**Crystals of space group I-4m2 compared by band gaps**

The rows hold 19 crystals of space group I-4m2. Their band gaps are calculated values, obtained with HSE06 in VASP. The geometries come from an earlier relaxation with r2SCAN. The mean atomic mass was not computed. It is read off the chemical formula.

```
crystal,band gap (eV),mean atomic mass (u)
Al2Ga3N5,3.900,33
ScNbO4,3.470,34
NbGaO4,3.172,38
Mg5TeSe4,2.783,57
AlGa2P3,2.295,43
Ga3AsP2,2.162,58
Zn5TeS4,2.079,58
Si4SnC5,1.941,29
LiLaSb2O7,1.653,46
AlIn2As2P,1.463,73
Lu2H2C,1.180,73
AlGa2Sb3,1.079,89
AlIn2Sb3,0.914,104
Ga2AgAsSe2,0.904,80
Ga2CuSbS2,0.360,65
Al2InAs2N,0.332,55
ScGeBiTe4,0.000,120
Hg5TeSe4,0.000,145
GeSb2S4,0.000,63
```

- The crystals that contain oxygen, 3 of them, have a mean band gap of 2.765 eV. For those that do not, it is 1.337 eV.
- Band gap and mean atomic mass run in opposite directions, as a rule. A larger band gap mostly comes with a lower mean atomic mass.
- Compare AlIn2As2P with Al2InAs2N. The band gap is 1.463 eV for AlIn2As2P and 0.332 eV for Al2InAs2N. The mean atomic mass is 73 u and 55 u. So AlIn2As2P has the larger band gap and yet the higher mean atomic mass.
- A further exception: AlGa2Sb3 has a larger band gap than GeSb2S4 (1.079 eV vs. 0.000 eV), but its mean atomic mass is higher (89 u vs. 63 u).